This log entry collects the maximum zone-centre phonon frequency without LO shift and birefringence of 12 crystals of space group P4mm, calculated at the r2SCAN level in the unnamed code.

| crystal | max. phonon at Γ, no LO shift (cm⁻¹) | birefringence, extraordinary less ordinary index |
|---|---|---|
| SrTiO3 | 551 | −0.0127 |
| PbTiO3 | 741 | −0.0639 |
| Sr2Li2SeSF2 | 449 | −0.0967 |
| CaTiO3 | 663 | −0.1110 |
| CaTi2PbO6 | 857 | −0.1459 |
| BaTiO3 | 552 | −0.1515 |
| LiNbO3 | 776 | −0.1581 |
| NaNbO3 | 675 | −0.2026 |
| KNbO3 | 618 | −0.2190 |
| CsNbO3 | 863 | −0.2522 |
| RbNbO3 | 855 | −0.3055 |
| BaSrCu2S2F2 | 310 | −0.3449 |

Plotted against each other, birefringence and maximum zone-centre phonon frequency without LO shift scatter without a clear trend in this set. Among the 3 crystals that contain strontium, the mean maximum zone-centre phonon frequency without LO shift comes to 437 cm⁻¹, while the others have a mean of 733 cm⁻¹.